### Calculated change in volume per atom and substitution energy for arsenic-doped crystals that contain germanium

For this part of the report, 16 arsenic-doped crystals that contain germanium were calculated with PET-OMAD-S in UPET 0.3.1, and their change in volume per atom and substitution energy are given in the table.

| crystal | crystal structure | defect | change in volume (%) | substitution energy (eV) |
|---|---|---|---|---|
| Si3Ge | P-4m2 | As-doped, cell of 32 atoms | 0.523 | 0.4 |
| V6OsGe | Pm-3 | As-doped, cell of 32 atoms | -0.132 | -0.4 |
| CaAu2Ge2 | I4/mmm | As-doped, cell of 25 atoms | 0.371 | 0.1 |
| LaIrGe3 | I4mm | As-doped, cell of 25 atoms | 0.240 | -0.2 |
| SiGe2 | P3m1 | As-doped, cell of 36 atoms | 0.824 | 0.5 |
| Si7Ge3 | R3m | As-doped, cell of 30 atoms | 0.480 | 0.4 |
| Ni6Pt2Si3Ge | Pm | As-doped, cell of 24 atoms | 1.904 | 1.5 |
| SiGe | P3m1 | As-doped, cell of 24 atoms | 0.351 | 0.4 |
| Si4Ge3 | Imm2 | As-doped, cell of 28 atoms | 0.571 | 0.5 |
| Si2Ge3C | P3m1 | As-doped, cell of 24 atoms | 0.379 | 0.1 |
| W3Si5Ge | Fmm2 | As-doped, cell of 27 atoms | 0.745 | 1.0 |
| Si4Ge | R-3m | As-doped, cell of 30 atoms | 0.080 | 0.4 |
| CoGe | P2_13 | As-doped, cell of 32 atoms | 0.270 | 0.4 |
| Si2GeC | Cm | As-doped, cell of 32 atoms | 0.379 | 0.1 |
| Ge3Sn5 | P-43m | As-doped, cell of 32 atoms | 0.436 | 0.0 |
| Si5Ge9 | R3m | As-doped, cell of 42 atoms | 0.653 | 0.5 |

As-doped Ni6Pt2Si3Ge came out with the largest change in volume per atom, 1.904 %, and As-doped V6OsGe with the smallest change in volume per atom, -0.132 %. I found that a higher substitution energy usually went together with a larger change in volume per atom. This did not hold for As-doped Si4Ge and As-doped Ge3Sn5. The substitution energy of As-doped Si4Ge was higher, 0.4 eV against 0.0 eV, yet its change in volume per atom was smaller, 0.080 % against 0.436 %. Averaged over the 11 crystals that contain silicon, the change in volume per atom was 0.626 %. For the other crystals it was 0.237 %. The defects had no charge, and the energies assumed that atoms were exchanged with the pure elements.